Using the unnamed code at the PBEsol level, we obtain the Debye temperature, Young's modulus and density for 13 crystals that contain nickel. The table below summarizes them.

<table>
<tr><th>crystal</th><th>structure</th><th>elastic Debye temperature (K)</th><th>Young's modulus (GPa)</th><th>density (g/cm³)</th></tr>
<tr><td>NiAuSn</td><td>I4/mmm</td><td>202</td><td>80.65</td><td>12.216</td></tr>
<tr><td>Sr2TiTaNi2As4</td><td>C222</td><td>259</td><td>80.33</td><td>6.889</td></tr>
<tr><td>GaNi5P</td><td>P4/mmm</td><td>513</td><td>258.30</td><td>8.372</td></tr>
<tr><td>FeNi</td><td>P4/mmm</td><td>518</td><td>265.78</td><td>8.836</td></tr>
<tr><td>Ni2Ir2SiGe</td><td>P4mm</td><td>307</td><td>165.83</td><td>13.237</td></tr>
<tr><td>NiPdSn4</td><td>P4/mmm</td><td>213</td><td>70.57</td><td>8.404</td></tr>
<tr><td>Ni2W</td><td>Cmcm</td><td>404</td><td>284.28</td><td>13.906</td></tr>
<tr><td>MnNiSn</td><td>P6_3/mmc</td><td>319</td><td>128.60</td><td>8.955</td></tr>
<tr><td>LiNi8</td><td>I4/mmm</td><td>503</td><td>238.66</td><td>8.463</td></tr>
<tr><td>LuY3Ni4Sb4</td><td>P-43m</td><td>343</td><td>158.51</td><td>7.921</td></tr>
<tr><td>NiPt3Si4</td><td>Pm</td><td>373</td><td>214.38</td><td>11.103</td></tr>
<tr><td>CoNi2W2Si4</td><td>P3m1</td><td>409</td><td>202.11</td><td>8.778</td></tr>
<tr><td>ZnIn2Ni</td><td>P-3m1</td><td>221</td><td>65.48</td><td>7.828</td></tr>
</table>

Among these crystals, Ni2W has the highest Young's modulus, 284.28 GPa, and ZnIn2Ni the lowest, 65.48 GPa. A higher Young's modulus tends to go with a higher Debye temperature in this table.

NiAuSn and ZnIn2Ni depart from the trend. With a Young's modulus of 80.65 GPa, NiAuSn exceeds ZnIn2Ni (65.48 GPa), yet the Debye temperature of NiAuSn, 202 K, is lower than that of ZnIn2Ni, 221 K. The tendency fails again for Ni2W and GaNi5P. Ni2W has the higher Young's modulus, 284.28 GPa against 258.30 GPa, while its Debye temperature of 404 K remains lower than the 513 K we find for GaNi5P. A mean Young's modulus of 93.27 GPa characterizes the 3 crystals that contain tin, compared with 193.37 GPa for the others. Calculations of this kind do not show whether all of these crystals can be made. Some of them exist only on paper.